# Results for crystals that contain germanium: maximum atomic spin moment and density of states near the Fermi level

Listed below are 9 crystals that contain germanium with their maximum atomic spin moment and density of states near the Fermi level, as obtained from MS2 calculations in VASP 6.6.1. The geometries are those obtained from an earlier relaxation with PBE. No calculation is required for the mean atomic mass, which is fixed by the formula.

| crystal | structure | mean atomic mass (u) | max. spin moment of an atom (μB) | DOS within 0.2 eV of the Fermi level (states/eV per atom) |
|---|---|---|---|---|
| Mn6GePb | P4/mmm | 76.18 | 2.9 | 0.61 |
| CoPtSiGe | Pmm2 | 88.68 | 0.7 | 0.24 |
| V3Ge2Sn2C3 | P3m1 | 57.15 | 1.9 | 0.56 |
| VGeO4 | Cmmm | 31.26 | 1.0 | 0.22 |
| NdAlGe | I4_1md | 81.28 | 2.8 | 0.86 |
| CoIrSiGe | Pmm2 | 87.97 | 0.8 | 0.41 |
| MnNiGeSn | F-43m | 76.24 | 4.0 | 0.60 |
| Co2Ni2SiGe | P3m1 | 55.99 | 1.2 | 0.48 |
| Mn6GeSn | P4/mmm | 65.12 | 2.5 | 0.66 |

The maximum atomic spin moment ranges from 0.7 μB for CoPtSiGe to 4.0 μB for MnNiGeSn. The maximum atomic spin moment and the density of states near the Fermi level largely increase together: the higher the density of states near the Fermi level, the larger the maximum atomic spin moment in most cases. Against this tendency, the maximum atomic spin moment of NdAlGe (2.8 μB) is smaller than that of MnNiGeSn (4.0 μB), even though the density of states near the Fermi level of NdAlGe (0.86 states/eV per atom) is higher than that of MnNiGeSn (0.60 states/eV per atom). The 3 crystals that contain manganese have a mean maximum atomic spin moment of 3.1 μB, the remaining ones a mean of 1.4 μB.